# A table of computed band gaps for crystals of space group Pm that contain oxygen

Computed values of the band gaps are given for 9 crystals of space group Pm that contain oxygen. We used LAK within VASP. Before computing these properties, we relaxed each structure with PBEsol. The mean atomic mass column requires no calculation. The formula alone determines it.

\begin{tabular}{lrr}
\hline
crystal & band gap (eV) & mean atomic mass (u) \\
\hline
NaAgH2O2 & 0.15 & 27.5 \\
KAgH2O2 & 1.47 & 30.2 \\
AlGa3O6 & 3.30 & 33.2 \\
HfSi2GeO8 & 2.81 & 36.3 \\
AlGa2InO6 & 2.80 & 37.7 \\
TaVO5 & 1.13 & 44.6 \\
HfTi2WO8 & 0.00 & 48.8 \\
TaNbO5 & 2.34 & 50.6 \\
Ta2NbSbO10 & 2.58 & 52.6 \\
\hline
\end{tabular}

The band gap spans from 0.00 eV for HfTi2WO8 to 3.30 eV for AlGa3O6. The mean atomic mass and the band gap show no clear relation in this table.

Some of these crystals exist only on paper. The calculations do not show which of them can be made.